**Crystals that contain nickel: calculated elastic constant C33, minimum optical phonon frequency, elastic constant C11 and formation energy**

For 14 crystals that contain nickel, the table reports the elastic constant C33, minimum optical phonon frequency, elastic constant C11 and formation energy. All entries come from SevenNet-l3i5 calculations that we run in SevenNet.

| crystal | structure | C33 (GPa) | min. optical phonon at Γ (cm⁻¹) | C11 (GPa) | formation energy (eV/atom) |
|---|---|---|---|---|---|
| NiPtGe | I-4m2 | 131 | 93 | 121 | −0.289 |
| Zr6In2Ni | P-62m | 115 | 58 | 122 | −0.289 |
| Sr2NiCuP2 | P-6m2 | 93 | 80 | 133 | −0.841 |
| CaZrNi2Sb2 | R3m | 108 | 85 | 137 | −0.741 |
| Ti3Ni2 | P-3m1 | 119 | 119 | 156 | −0.179 |
| Sc2NiGeN4 | P-6m2 | 147 | 55 | 185 | −0.589 |
| MgGa3Ni4 | R-3m | 205 | 65 | 191 | −0.374 |
| Al3Ni2Cu3Pd4 | P3m1 | 258 | 28 | 209 | −0.430 |
| MgNi2Si | P6_3/mmc | 144 | 97 | 221 | −0.468 |
| Ni9PdPt2 | P4/mmm | 256 | 73 | 259 | −0.054 |
| AlNiCuIr | R3m | 293 | 81 | 322 | −0.217 |
| Co3Ni2Ag | P-3m1 | 303 | 44 | 344 | 0.126 |
| NiMo | P4/mmm | 338 | 137 | 345 | −0.017 |
| Ni4Ir5 | I4/mmm | 329 | 88 | 410 | 0.027 |

A higher elastic constant C33 mostly goes with a higher elastic constant C11 in this set. The trend does not hold for NiPtGe and CaZrNi2Sb2. Although the elastic constant C33 of NiPtGe is higher (131 GPa against 108 GPa), its elastic constant C11 is lower (121 GPa against 137 GPa). Of all entries, Ni4Ir5 shows the highest elastic constant C11, at 410 GPa, while NiPtGe shows the lowest elastic constant C11, at 121 GPa.